### Table of band gaps for crystals that contain tellurium

For 15 crystals that contain tellurium, the band gaps were calculated with SCAN, using VASP 6.6.1, and are given in the following table. The structures used here are those obtained earlier by relaxation with PBE+D3(BJ). The mean atomic mass is determined by the formula alone and requires no calculation.

\begin{tabular}{lrr}
\hline
crystal & mean atomic mass (u) & band gap (eV) \\
\hline
MnBi2Te4 (R-3m) & 140.47 & 0.222 \\
ZrTaTeS3 (P3m1) & 82.66 & 0.000 \\
VReTeS3 (Pmn2\_1) & 76.82 & 0.365 \\
InSbTe3 (P-1) & 123.88 & 0.000 \\
ScBiTeSe2 (R3m) & 107.90 & 0.226 \\
In4Te2SeS (Pm) & 103.19 & 0.524 \\
WTeSe (P3m1) & 130.14 & 0.250 \\
Sb4Te3Se3 (C2/m) & 110.68 & 0.000 \\
Al4Te2SeS (P3m1) & 59.27 & 1.143 \\
Ga5In3TeSe7 (Cm) & 85.84 & 0.756 \\
Ga3InTe4 (P3m1) & 104.30 & 0.331 \\
Ga2TeSe (R3m) & 86.50 & 0.523 \\
NbMoTe2Se2 (P-6m2) & 100.33 & 0.000 \\
ZrWTeS3 (P3m1) & 83.14 & 0.000 \\
ZrNbTeS3 (P3m1) & 67.98 & 0.000 \\
\hline
\end{tabular}

With almost equal band gap, at 0.222 eV for MnBi2Te4 and 0.226 eV for ScBiTeSe2, the two crystals differ distinctly in mean atomic mass, at 140.47 u and 107.90 u respectively. No systematic dependence of the mean atomic mass on the band gap can be discerned among the crystals listed. A mean band gap of 0.000 eV is found for the 3 crystals that contain zirconium, and one of 0.362 eV for the rest.